## Computed density and lattice parameter a of crystals of space group P2_13

The table lists the density and lattice parameter a of 7 crystals of space group P2_13, which we calculate with optB88-vdW in VASP.

| crystal | density (g/cm³) | a (Å) |
|---|---|---|
| FePb | 11.366 | 5.36 |
| RuGe | 9.695 | 4.92 |
| MoGe | 8.862 | 5.02 |
| FeGe | 8.273 | 4.69 |
| PbSeO | 8.238 | 6.25 |
| FeSi | 6.278 | 4.46 |
| ZrSeO | 6.135 | 5.86 |

The lattice parameter a spans from 4.46 Å for FeSi to 6.25 Å for PbSeO. We find no clear connection between the lattice parameter a and the density here. For the 3 crystals that contain iron, the mean lattice parameter a is 4.84 Å, compared with 5.51 Å for the rest.